For 10 point defects in crystals that contain molybdenum I calculated the defect formation energy and maximum shift of a host atom with PET-OMat-S, running the calculations in UPET. The results are in the table that follows.

| crystal | crystal structure | defect | defect formation energy (eV) | max. shift of a host atom (Å) |
|---|---|---|---|---|
| MoSiGe | I4mm | Si-on-Mo antisite, cell of 27 atoms | 4.12 | 0.072 |
| PtMo3 | Pm-3n | Pt vacancy, cell of 31 atoms | 3.49 | 0.054 |
| CoMo15 | Pm-3m | Mo vacancy (site 1 of 4), cell of 31 atoms | 2.60 | 0.026 |
| VWMoSi6 | Fmm2 | W-on-Si antisite (next to 3 Mo, 5 Si, 1 V and 1 W), cell of 27 atoms | 2.52 | 0.147 |
| MoB4 | Immm | B vacancy, cell of 39 atoms | 2.24 | 0.334 |
| TiMoN2 | C2/m | Mo vacancy (site 3 of 3), cell of 31 atoms | 1.17 | 0.174 |
| TaWMo2P4 | Amm2 | W-on-Mo antisite (site 1 of 2), cell of 24 atoms | 0.50 | 0.004 |
| Ti3Al8Mo | Amm2 | Ti-on-Al antisite (next to 8 Al, 2 Mo and 2 Ti), cell of 36 atoms | 0.15 | 0.139 |
| TaWMo | I4mm | Mo-on-W antisite, cell of 27 atoms | -0.07 | 0.005 |
| TaMo2Si2C5 | P3m1 | Li interstitial, cell of 41 atoms | -0.13 | 0.649 |

Of all the crystals here, the Si-on-Mo antisite in MoSiGe has the highest defect formation energy (4.12 eV), while the Li interstitial in TaMo2Si2C5 has the lowest (-0.13 eV). Knowing the defect formation energy of a crystal in this table tells me little about its maximum shift of a host atom. For these neutral defects, the energies refer to atoms exchanged with the pure elements.